## Calculated transverse speed of sound, shear modulus and mean nearest-neighbour distance in crystals of space group I-42m

Calculations with r2SCAN in GPAW gave transverse speed of sound, shear modulus and mean nearest-neighbour distance for 10 crystals of space group I-42m. The table collects the results.

```json
[
  {"crystal": "Ga2CdSnAs4", "transverse speed of sound (km/s)": 2.51, "shear modulus (GPa)": 35, "mean nearest-neighbour distance (Å)": 2.518},
  {"crystal": "In2CdSnP4", "transverse speed of sound (km/s)": 2.65, "shear modulus (GPa)": 33, "mean nearest-neighbour distance (Å)": 2.535},
  {"crystal": "Ga2CdPbAs4", "transverse speed of sound (km/s)": 2.26, "shear modulus (GPa)": 31, "mean nearest-neighbour distance (Å)": 2.533},
  {"crystal": "In2CdSnAs4", "transverse speed of sound (km/s)": 2.22, "shear modulus (GPa)": 27, "mean nearest-neighbour distance (Å)": 2.629},
  {"crystal": "AlCd2AgS4", "transverse speed of sound (km/s)": 2.08, "shear modulus (GPa)": 19, "mean nearest-neighbour distance (Å)": 2.371},
  {"crystal": "Mg2AlAgSe4", "transverse speed of sound (km/s)": 2.09, "shear modulus (GPa)": 18, "mean nearest-neighbour distance (Å)": 2.475},
  {"crystal": "CdAg2SiS4", "transverse speed of sound (km/s)": 1.93, "shear modulus (GPa)": 17, "mean nearest-neighbour distance (Å)": 2.298},
  {"crystal": "GaAgHg2Se4", "transverse speed of sound (km/s)": 1.49, "shear modulus (GPa)": 15, "mean nearest-neighbour distance (Å)": 2.520},
  {"crystal": "NbCu3Te4", "transverse speed of sound (km/s)": 1.46, "shear modulus (GPa)": 13, "mean nearest-neighbour distance (Å)": 2.586},
  {"crystal": "Cu2HgI4", "transverse speed of sound (km/s)": 1.22, "shear modulus (GPa)": 9, "mean nearest-neighbour distance (Å)": 2.661}
]
```

Of the crystals in the table, Cu2HgI4 has the largest mean nearest-neighbour distance, at 2.661 Å. The smallest mean nearest-neighbour distance belongs to CdAg2SiS4, at 2.298 Å. No clear link between the mean nearest-neighbour distance and the shear modulus appears in these data. The mean nearest-neighbour distance hardly separates Ga2CdSnAs4 (2.518 Å) from GaAgHg2Se4 (2.520 Å). The shear modulus does, at 35 GPa against 15 GPa.